We calculated the change in volume per atom and maximum atomic spin moment of 10 point defects in crystals that contain iron with PBE, using VASP, and collect the values below.

<table>
<tr><th>crystal</th><th>crystal structure</th><th>defect</th><th>change in volume (%)</th><th>max. spin moment of an atom (μB)</th></tr>
<tr><td>Fe</td><td>bcc</td><td>3.12% Ni</td><td>0.61</td><td>2.351</td></tr>
<tr><td>Fe3Pt</td><td>Cu3Au type</td><td>4.17% Co</td><td>-0.16</td><td>2.734</td></tr>
<tr><td>Ba2TaFeO6</td><td>P4/mmm</td><td>16.7% N</td><td>-0.28</td><td>2.663</td></tr>
<tr><td>FeCo2Ge</td><td>Heusler</td><td>Ni-doped, cell of 32 atoms</td><td>-0.07</td><td>2.869</td></tr>
<tr><td>Fe3CoNi3Pt5</td><td>P2/m</td><td>16.7% Al</td><td>0.11</td><td>3.139</td></tr>
<tr><td>FeCo</td><td>CsCl type</td><td>12.5% Pd</td><td>3.01</td><td>2.808</td></tr>
<tr><td>GaFe3O6</td><td>R3</td><td>Cd-doped, cell of 40 atoms</td><td>1.69</td><td>3.795</td></tr>
<tr><td>AlFeCo2</td><td>Heusler</td><td>Ga-doped, cell of 32 atoms</td><td>0.19</td><td>2.744</td></tr>
<tr><td>FePd</td><td>R-3m</td><td>25% Mn</td><td>1.86</td><td>3.630</td></tr>
<tr><td>TiFe2</td><td>P6_3/mmc</td><td>12.5% Mo</td><td>3.66</td><td>1.601</td></tr>
</table>

Of all entries, TiFe2 with 12.5% Mo has the largest change in volume per atom, 3.66 %, and Ba2TaFeO6 with 16.7% N the smallest, -0.28 %. We find no clear link between the maximum atomic spin moment and the change in volume per atom for this set of crystals.